For 10 films that contain zirconium, the surface energy, minimum direct gap and ionisation energy given here were computed with LDA, using VASP.

| crystal | crystal structure | film | surface energy (J/m²) | minimum direct gap (eV) | ionisation energy (eV) |
|---|---|---|---|---|---|
| ZrHfNi2Sn2(11-20) | R3m | 4.2 Å | 2.0 | 0.372 | 4.393 |
| ZrSnS4(110) | Imma | 7.6 Å | 0.5 | 0.890 | 6.317 |
| ZrTi3O8(010) | Cmmm | 9.8 Å | 1.1 | 1.599 | 7.339 |
| ZrSi3O8(100) | Cmmm | 8.9 Å | 1.4 | 1.919 | 7.024 |
| Li2ZrMoO6(11-20) | R-3 | 7.6 Å | 1.3 | 1.995 | 7.030 |
| ZrSO(001) | P2_13 | 5.6 Å | 1.5 | 2.349 | 5.635 |
| ZrO2(110) | I4_1/amd | 4.2 Å | 2.0 | 2.751 | 5.536 |
| ZrTiO4(100) | I-4m2 | 5.8 Å | 1.0 | 2.767 | 6.919 |
| ZrHfO4(010) | Pc | 5.0 Å | 2.0 | 3.549 | 7.540 |
| CaZrO3(11-20) | P3m1 | 5.3 Å | 1.4 | 3.656 | 5.410 |

Across these crystals, knowing the surface energy says little about the minimum direct gap. At 3.656 eV, the minimum direct gap of CaZrO3(11-20) is the largest listed, whereas that of ZrHfNi2Sn2(11-20), at 0.372 eV, is the smallest.